Calculated transverse speed of sound, bulk modulus and elastic constant C44 of 14 crystals of two elements are given below. Method: PET-OMat-S+D3(BJ). Program: UPET. Unlike the other values, the mean atomic mass is not computed. It is derived from the formula.

```
crystal,structure,mean atomic mass (u),transverse speed of sound (km/s),bulk modulus (GPa),C44 (GPa)
Mg3Bi2,P-3m1,98,1.6,44.93,18
K2Se,antifluorite,52,1.7,20.07,6
Si3N4,I-43d,20,6.8,260.03,219
K2S,antifluorite,37,2.2,20.66,8
CdS,zinc blende,72,1.9,57.73,25
AlP,zinc blende,29,4.5,87.87,62
Li2S,antifluorite,15,4.5,46.79,38
CO2,P4_12_12,15,6.8,131.47,197
InN,zinc blende,64,2.8,126.23,80
HgS,zinc blende,116,1.5,56.17,26
BP,R-3m,21,7.2,162.27,140
BN,zinc blende,12,10.2,378.27,428
GaAs,zinc blende,72,2.7,66.26,51
CaTe2,Pa-3,98,1.5,33.70,8
```

- The highest bulk modulus belongs to BN, at 378.27 GPa. The lowest belongs to K2Se, at 20.07 GPa.
- As a tendency, elastic constant C44 is higher in crystals whose bulk modulus is higher.
- One exception: CdS, with bulk modulus 57.73 GPa, has an elastic constant C44 of 25 GPa, while Li2S, with bulk modulus 46.79 GPa, has 38 GPa. So CdS has the higher bulk modulus but its elastic constant C44 is lower.
- Of the crystals listed, 3 contain nitrogen. Their mean bulk modulus is 254.84 GPa, against 66.17 GPa for the others.